For 14 crystals that contain oxygen, we calculated the longitudinal speed of sound and elastic constant C33 with MACE-MPA-0, using MACE, and the results are collected in the table below.

```
crystal     structure  longitudinal speed of sound (km/s)  C33 (GPa)
NaLaTi2O6      P4/mmm                                8.03     319.29
Mg3AlGaO6         R3m                                7.57     255.42
YAl2Ga5O12         R3                                7.32     299.52
Sc2ZnO4           R3m                                7.30     220.57
AlInO3            R3m                                7.19     305.49
Mg2AlInO5    P6_3/mmc                                7.16     257.06
MnSnO3            R3c                                6.61     215.99
CdGeO3           R-3c                                6.27     288.58
SrCaRh3O8         R3m                                5.36     132.38
HfPbO3         P4/mbm                                5.25     329.46
CdCoO2            R3m                                4.97     197.34
HfCdO3            R32                                4.61     183.71
CsNb2BiO7      P4/mmm                                4.55      95.76
Th2PIO2          P4mm                                3.09      24.38
```

Among these crystals, HfPbO3 has the highest elastic constant C33 at 329.46 GPa, while Th2PIO2 has the lowest at 24.38 GPa. The longitudinal speed of sound and the elastic constant C33 largely move together, so a higher longitudinal speed of sound mostly comes with a higher elastic constant C33. An exception is Mg3AlGaO6: its longitudinal speed of sound is higher than that of HfPbO3 (7.57 km/s against 5.25 km/s), yet its elastic constant C33 is lower (255.42 GPa against 329.46 GPa).